# Change in volume per atom and distance to the site's neighbours of point defects in crystals that contain silicon

I calculated the change in volume per atom and distance to the site's neighbours of 9 point defects in crystals that contain silicon with GFN1-xTB in tblite, and the table below lists the results.

```
crystal,crystal structure,defect,change in volume (%),mean distance to neighbours (Å)
SiGe3,P3m1,"Sb-doped, cell of 36 atoms",0.901,2.6722
SiGeSn2,R3m,6.25% Sb,0.248,2.6269
Si6Ge5Sn,Cm,"As-doped, cell of 24 atoms",-0.309,2.5523
Si2Ge3Sn,Cm,"Ga-doped, cell of 24 atoms",-0.724,2.5078
Si4Ge7Sn,Cm,12.5% P,-0.503,2.4989
SiGe,P-6m2,"P-doped, cell of 36 atoms",-0.627,2.4735
Si,P6_3/mmc,"P-doped, −1.5% biaxial strain in the (0001) plane, cell of 36 atoms",-0.190,2.3633
SiSn,R3m,"B-doped, cell of 30 atoms",-4.478,2.2622
Si2GeSn,Pmm2,"6.25% B, +1.5% biaxial strain in the (001) plane",-1.772,2.1581
```

As a rough rule, a larger distance to the site's neighbours comes with a larger change in volume per atom in these crystals. Compare Ga-doped Si2Ge3Sn and P-doped Si. The distance to the site's neighbours of Ga-doped Si2Ge3Sn is larger (2.5078 Å against 2.3633 Å), and still its change in volume per atom is smaller (-0.724 % against -0.190 %). Of all rows, Sb-doped SiGe3 shows the largest distance to the site's neighbours, at 2.6722 Å. The smallest distance to the site's neighbours belongs to Si2GeSn with 6.25% B, at 2.1581 Å.